This table covers 11 crystals that contain silicon. For each crystal it gives formation energy, mean nearest-neighbour distance and density. The values come from r2SCAN calculations run in the unnamed plane-wave code.

\begin{tabular}{lrrrr}
\hline
crystal & structure & formation energy (eV/atom) & mean nearest-neighbour distance (Å) & density (g/cm³) \\
\hline
SnSiO4 & C2/m & -2.17 & 1.6894 & 3.1 \\
ZrWSi & P3m1 & 0.06 & 2.5387 & 9.2 \\
ZnCdSiS4 & Imma & -0.64 & 2.3641 & 4.1 \\
ZrTa2NbSi2 & Fmm2 & -0.65 & 2.6362 & 9.9 \\
MgSiN2 & P3m1 & -0.99 & 1.7782 & 3.1 \\
CdCu2SiSe2S2 & Fmm2 & -0.56 & 2.2778 & 4.9 \\
Ni7IrSi6Ge2 & Pm & -0.45 & 2.2961 & 7.6 \\
Si2GeC & P-4m2 & 0.28 & 2.0756 & 3.9 \\
Pt4SiGe & P4/mmm & -0.60 & 2.4792 & 15.2 \\
AlAgSiTe2Se2 & C2 & -0.46 & 2.4444 & 4.9 \\
Si3Sn2C3 & P3m1 & 1.19 & 2.0387 & 4.3 \\
\hline
\end{tabular}

Pt4SiGe and AlAgSiTe2Se2 have nearly the same mean nearest-neighbour distance, 2.4792 Å and 2.4444 Å. Their density differs clearly, with 15.2 g/cm³ for Pt4SiGe and 4.9 g/cm³ for AlAgSiTe2Se2. In this table, a larger mean nearest-neighbour distance tends to go with a higher density. The tendency has exceptions. ZnCdSiS4 and CdCu2SiSe2S2 are an example of an exception. Although the mean nearest-neighbour distance of ZnCdSiS4 is larger, at 2.3641 Å against 2.2778 Å, its density is lower, at 4.1 g/cm³ against 4.9 g/cm³.